Below are electron affinity, ionisation energy and band gap of 13 films with (010) faces. They come from PBE calculations run in CP2K. Before these calculations, the structures had been relaxed with r2SCAN.

```
crystal         crystal structure    film  electron affinity (eV)  ionisation energy (eV)  band gap (eV)
Al4GaAs5(010)                  Cm   6.0 Å                     5.0                   5.386            0.4
Sr3P4(010)                   Fdd2   4.3 Å                     1.9                   3.231            1.4
ScAlIn2N4(010)                 Cm   6.8 Å                     3.5                   4.933            1.4
OsP2(010)                    Pnnm  14.7 Å                     4.9                   5.393            0.5
Ta2O5(010)                   Cmmm  19.7 Å                     4.6                   5.534            1.0
MgCd2S3(010)                 Imm2  12.2 Å                     4.3                   6.331            2.0
YGaIn2N4(010)                  Cm   7.1 Å                     3.5                   4.473            0.9
NaHO(010)                  P2_1/m   6.7 Å                     1.4                   4.049            2.7
ZnCdTe2(010)                   Cm   4.4 Å                     3.2                   5.378            2.2
ScInN2(010)                  Pmmn   9.2 Å                     2.7                   4.075            1.4
NbVO5(010)                     Cm   9.2 Å                     5.1                   6.816            1.7
Ga2InAs3(010)              Cmc2_1   3.5 Å                     3.6                   5.237            1.7
YNbO4(010)                   Imm2   6.6 Å                     2.7                   6.650            4.0
```

The electron affinity ranges from 1.4 eV for NaHO(010) to 5.1 eV for NbVO5(010). Sorting by the ionisation energy roughly sorts the crystals by the electron affinity as well, in the same direction.

YNbO4(010) and Ga2InAs3(010) go against the tendency. The ionisation energy is higher for YNbO4(010), at 6.650 eV against 5.237 eV. Its electron affinity is still smaller, at 2.7 eV against 3.6 eV. MgCd2S3(010) and Al4GaAs5(010) form one more exception. MgCd2S3(010) has the higher ionisation energy of the two, 6.331 eV against 5.386 eV. Its electron affinity is smaller all the same, 4.3 eV against 5.0 eV.